For this exercise I calculated the density and mean nearest-neighbour distance of 9 crystals that contain tin with PBEsol, running GPAW 26.7.0, and collected the results in the table below. Only the mean atomic mass is not a calculated result here. The formula determines it.

```
crystal,density (g/cm³),mean nearest-neighbour distance (Å),mean atomic mass (u)
CuAuSnSb (P3m1),10.03,2.68,125.25
NiCu2Ag3Sn2 (Amm2),9.76,2.70,93.35
LaRhSn3 (I4mm),8.12,2.72,119.59
CoAgSn8 (C222),7.99,2.68,111.65
TiCu2SnO6 (R3),6.06,1.97,38.97
GeSnSeS (P3m1),5.28,2.65,75.59
Zr3Ge4Sn (P-43m),4.99,2.64,85.36
ZnCu2SnSeS3 (P1),4.98,2.32,60.79
Si5Ge2SnC4 (P3m1),4.40,2.03,37.70
```

No crystal in the table has a mean nearest-neighbour distance above that of LaRhSn3 (2.72 Å) or below that of TiCu2SnO6 (1.97 Å). On the whole, mean nearest-neighbour distance rises with mean atomic mass in this table, though not in every case. Among the exceptions I count CuAuSnSb and NiCu2Ag3Sn2. Here the crystal with the higher mean atomic mass, CuAuSnSb (125.25 u against 93.35 u), has the smaller mean nearest-neighbour distance (2.68 Å against 2.70 Å). Keep in mind that these calculations say nothing about whether each crystal can actually be made. Some are known only on paper.